The table below collects the effective electron mass, band gap and effective hole mass for 6 crystals that contain gallium. Every value comes from a PBEsol calculation carried out in Quantum ESPRESSO.

```
crystal      structure  electron mass (mₑ)  band gap (eV)  hole mass (mₑ)
Ga2Te5            I4/m                 0.2           0.71           0.280
Ga2B2PN3          P3m1                 0.3           0.80           0.400
ScGaIn4N6           Cm                 0.1           0.93           0.401
AlGa9In2N12         Cm                 0.2           1.50           0.451
AlGa4N5            R3m                 0.2           2.03           0.443
Ga2BN3              R3                 0.3           2.59           0.620
```

As a rule, though not without exceptions, the crystals whose effective hole mass is larger are also those whose band gap is larger. Set against AlGa4N5, AlGa9In2N12 breaks the pattern: with 0.451 mₑ its effective hole mass is larger than the 0.443 mₑ of AlGa4N5, but with 1.50 eV its band gap is smaller than the 2.03 eV of AlGa4N5. The band gap is largest for Ga2BN3, with 2.59 eV, and smallest for Ga2Te5, with 0.71 eV.